For 15 films with (10-10) faces, the table gives the band gap, surface energy and electron affinity as calculated with PBE in VASP 6.6.1.

```
crystal,crystal structure,film,band gap (eV),surface energy (J/m²),electron affinity (eV)
InN(10-10),wurtzite,15.5 Å,0.16,1.2,4.977
ZnO(10-10),wurtzite,5.7 Å,1.30,0.8,4.534
Li3Sc2AlAs3I3(10-10),P31m,6.0 Å,0.73,0.5,4.228
CuCl(10-10),wurtzite,10.0 Å,1.28,-0.1,4.144
HgTe(10-10),P3_221,5.5 Å,0.20,0.3,4.131
GaAs(10-10),wurtzite,10.6 Å,0.84,0.5,4.068
PbSnS2(10-10),R-3m,6.0 Å,0.50,0.3,4.031
ZnS(10-10),wurtzite,16.7 Å,2.15,0.4,3.857
GaSb(10-10),wurtzite,3.8 Å,1.12,0.3,3.800
MgCdSe2(10-10),P6_3mc,3.7 Å,2.20,0.3,3.645
Sc2GaN3(10-10),P-3m1,8.2 Å,0.80,2.6,3.438
CuI(10-10),wurtzite,3.7 Å,1.73,0.1,2.941
Rb2SnF6(10-10),P-3m1,21.4 Å,5.11,0.2,2.313
LiCl(10-10),wurtzite,6.8 Å,5.83,0.2,1.734
Na2LiF3(10-10),P-3m1,8.2 Å,5.14,0.7,1.667
```

The largest electron affinity belongs to InN(10-10) at 4.977 eV, the smallest electron affinity to Na2LiF3(10-10) at 1.667 eV. On the whole, the band gap is smaller where the electron affinity is larger. ZnO(10-10) and PbSnS2(10-10) are an exception. With 4.534 eV against 4.031 eV, ZnO(10-10) has the larger electron affinity, yet its band gap of 1.30 eV is larger than the 0.50 eV of PbSnS2(10-10). Of the crystals, 3 contain lithium. Their mean electron affinity is 2.543 eV, against 3.823 eV for the others.